## Calculated density of states near the Fermi level, outward shift of the neighbours and maximum shift of a host atom for boron vacancies

Unnamed-code calculations at the r2SCAN level provide the density of states near the Fermi level, outward shift of the neighbours and maximum shift of a host atom listed here for 17 boron vacancies.

```json
[
  {"crystal": "RuB2", "crystal structure": "Pmmn", "defect": "B vacancy, cell of 23 atoms", "DOS within 0.4 eV of the Fermi level (states/eV per atom)": 0.2, "mean outward shift of neighbours (Å)": -0.065, "max. shift of a host atom (Å)": 0.08},
  {"crystal": "NaPt3B", "crystal structure": "P6/mmm", "defect": "B vacancy, cell of 29 atoms", "DOS within 0.4 eV of the Fermi level (states/eV per atom)": 0.3, "mean outward shift of neighbours (Å)": -0.040, "max. shift of a host atom (Å)": 0.12},
  {"crystal": "WB", "crystal structure": "I4_1/amd", "defect": "B vacancy, cell of 31 atoms", "DOS within 0.4 eV of the Fermi level (states/eV per atom)": 0.3, "mean outward shift of neighbours (Å)": -0.038, "max. shift of a host atom (Å)": 0.04},
  {"crystal": "NiB", "crystal structure": "Cmcm", "defect": "B vacancy, cell of 23 atoms", "DOS within 0.4 eV of the Fermi level (states/eV per atom)": 0.3, "mean outward shift of neighbours (Å)": -0.022, "max. shift of a host atom (Å)": 0.10},
  {"crystal": "Co9Ge4B2", "crystal structure": "I-42m", "defect": "B vacancy, cell of 29 atoms", "DOS within 0.4 eV of the Fermi level (states/eV per atom)": 0.6, "mean outward shift of neighbours (Å)": -0.008, "max. shift of a host atom (Å)": 0.08},
  {"crystal": "Ta3B4", "crystal structure": "Immm", "defect": "B vacancy (9-fold site), cell of 34 atoms", "DOS within 0.4 eV of the Fermi level (states/eV per atom)": 0.2, "mean outward shift of neighbours (Å)": 0.004, "max. shift of a host atom (Å)": 0.04},
  {"crystal": "TiNbB4", "crystal structure": "P6/mmm", "defect": "B vacancy, cell of 53 atoms", "DOS within 0.4 eV of the Fermi level (states/eV per atom)": 0.2, "mean outward shift of neighbours (Å)": 0.018, "max. shift of a host atom (Å)": 0.05},
  {"crystal": "CaB3C3", "crystal structure": "R3m", "defect": "B vacancy, cell of 27 atoms", "DOS within 0.4 eV of the Fermi level (states/eV per atom)": 0.2, "mean outward shift of neighbours (Å)": 0.036, "max. shift of a host atom (Å)": 0.84},
  {"crystal": "AlB2AsP2", "crystal structure": "Cm", "defect": "B vacancy (next to 4 P), +3% biaxial strain in the (10-10) plane, cell of 23 atoms", "DOS within 0.4 eV of the Fermi level (states/eV per atom)": 0.3, "mean outward shift of neighbours (Å)": 0.063, "max. shift of a host atom (Å)": 0.14},
  {"crystal": "HfB2", "crystal structure": "P6/mmm", "defect": "B vacancy, cell of 53 atoms", "DOS within 0.4 eV of the Fermi level (states/eV per atom)": 0.1, "mean outward shift of neighbours (Å)": 0.074, "max. shift of a host atom (Å)": 0.07},
  {"crystal": "WB4", "crystal structure": "Immm", "defect": "B vacancy, cell of 39 atoms", "DOS within 0.4 eV of the Fermi level (states/eV per atom)": 0.2, "mean outward shift of neighbours (Å)": 0.081, "max. shift of a host atom (Å)": 0.20},
  {"crystal": "LaIr3B2", "crystal structure": "P6/mmm", "defect": "B vacancy, cell of 35 atoms", "DOS within 0.4 eV of the Fermi level (states/eV per atom)": 0.4, "mean outward shift of neighbours (Å)": 0.088, "max. shift of a host atom (Å)": 0.15},
  {"crystal": "MgAl3B8", "crystal structure": "Pmmm", "defect": "B vacancy (site 3 of 3), cell of 47 atoms", "DOS within 0.4 eV of the Fermi level (states/eV per atom)": 0.1, "mean outward shift of neighbours (Å)": 0.094, "max. shift of a host atom (Å)": 0.15},
  {"crystal": "MoB4", "crystal structure": "Immm", "defect": "B vacancy, cell of 39 atoms", "DOS within 0.4 eV of the Fermi level (states/eV per atom)": 0.2, "mean outward shift of neighbours (Å)": 0.105, "max. shift of a host atom (Å)": 0.29},
  {"crystal": "TiB", "crystal structure": "Pnma", "defect": "B vacancy, cell of 31 atoms", "DOS within 0.4 eV of the Fermi level (states/eV per atom)": 0.5, "mean outward shift of neighbours (Å)": 0.179, "max. shift of a host atom (Å)": 0.18},
  {"crystal": "ThTiB4", "crystal structure": "Cmmm", "defect": "B vacancy (site 1 of 3), cell of 23 atoms", "DOS within 0.4 eV of the Fermi level (states/eV per atom)": 0.4, "mean outward shift of neighbours (Å)": 0.213, "max. shift of a host atom (Å)": 0.26},
  {"crystal": "ScNbB2", "crystal structure": "Pmn2_1", "defect": "B vacancy (site 2 of 2), cell of 31 atoms", "DOS within 0.4 eV of the Fermi level (states/eV per atom)": 0.5, "mean outward shift of neighbours (Å)": 0.233, "max. shift of a host atom (Å)": 0.24}
]
```

In most cases, the crystals whose maximum shift of a host atom is larger also have a larger outward shift of the neighbours. The B vacancy in NaPt3B and the B vacancy in TiNbB4 go against this tendency. The maximum shift of a host atom of the B vacancy in NaPt3B is larger (0.12 Å against 0.05 Å), but its outward shift of the neighbours is smaller (−0.040 Å against 0.018 Å). The comparison of the B vacancy in CaB3C3 with the B vacancy in MgAl3B8 gives one more exception. Here the B vacancy in CaB3C3 shows the larger maximum shift of a host atom, 0.84 Å against 0.15 Å, whereas its outward shift of the neighbours of 0.036 Å is smaller than the value of 0.094 Å for the B vacancy in MgAl3B8.